**Crystals of three elements: mean nearest-neighbour distance and density**

Below are the mean nearest-neighbour distance and density of 13 crystals of three elements. All values come from calculations with PBE in GPAW.

```
crystal   structure  mean nearest-neighbour distance (Å)  density (g/cm³)
HfNiF6        Fm-3m                                 2.02            4.442
LiAgCl2        R-3m                                 2.66            3.905
BNO2           Pmm2                                 1.44            2.477
La2AsN       P4/mmm                                 2.91            6.153
Y2ScSb3        Immm                                 3.01            5.751
GaAuSe2         R3m                                 2.50            6.615
CaMg3S4       Pm-3m                                 2.69            2.578
Lu2ScGa9      P-3m1                                 2.94            7.693
Ga2InAs3      I-4m2                                 2.54            5.150
Zr2SiGe      P2_1/m                                 2.66            6.418
CaPd2As2     I4/mmm                                 2.68            6.862
Si3Pb3N8        P-6                                 1.87            6.846
MgHg2N2      I4/mcm                                 2.32            8.645
```

Among these crystals, Y2ScSb3 has the largest mean nearest-neighbour distance, at 3.01 Å, while BNO2 has the smallest, at 1.44 Å. For these crystals, knowing the mean nearest-neighbour distance says little about the density. Nearly equal in mean nearest-neighbour distance, at 2.69 Å and 2.68 Å, CaMg3S4 and CaPd2As2 still differ clearly in density, at 2.578 g/cm³ and 6.862 g/cm³.